Table of outward shift of the neighbours, maximum shift of a host atom and defect formation energy for point defects in crystals that contain selenium

Below you'll find 7 point defects in crystals that contain selenium with their outward shift of the neighbours, maximum shift of a host atom and defect formation energy. These are calculated values. The method was PET-OMat-S, run in UPET.

```
crystal	crystal structure	defect	mean outward shift of neighbours (Å)	max. shift of a host atom (Å)	defect formation energy (eV)
ZnCuSe2	R3m	Se vacancy (next to 3 Cu and 1 Zn), cell of 27 atoms	0.600	0.602	1.05
Zn4TeSe2S	I-42m	Se-on-S antisite, cell of 32 atoms	0.089	0.089	0.19
Sn4Se3S5	Cm	S vacancy (site 2 of 4), cell of 23 atoms	0.087	0.543	1.34
Cr4AlCuSe8	F-43m	Cr vacancy, cell of 27 atoms	0.020	0.183	2.23
Mg4Te3Se	Cm	Se vacancy, cell of 31 atoms	-0.122	0.718	4.08
NbCu3Se2S2	Cmm2	Nb vacancy, cell of 31 atoms	-0.148	0.260	5.36
Zn6SeS5	P3m1	S vacancy (site 4 of 5), cell of 35 atoms	-0.247	0.605	3.75
```

- The outward shift of the neighbours ranges from -0.247 Å for the S vacancy in Zn6SeS5 to 0.600 Å for the Se vacancy in ZnCuSe2.
- Crystals with a larger outward shift of the neighbours mostly have a lower defect formation energy. It is a tendency, not a strict rule.
- The Se vacancy in ZnCuSe2 is one case that doesn't fit. Its outward shift of the neighbours of 0.600 Å is larger than the 0.089 Å of the Se-on-S antisite in Zn4TeSe2S. Its defect formation energy of 1.05 eV is higher than the 0.19 eV of the Se-on-S antisite in Zn4TeSe2S.

These are neutral defects. The energies are given for atoms exchanged with the pure elements.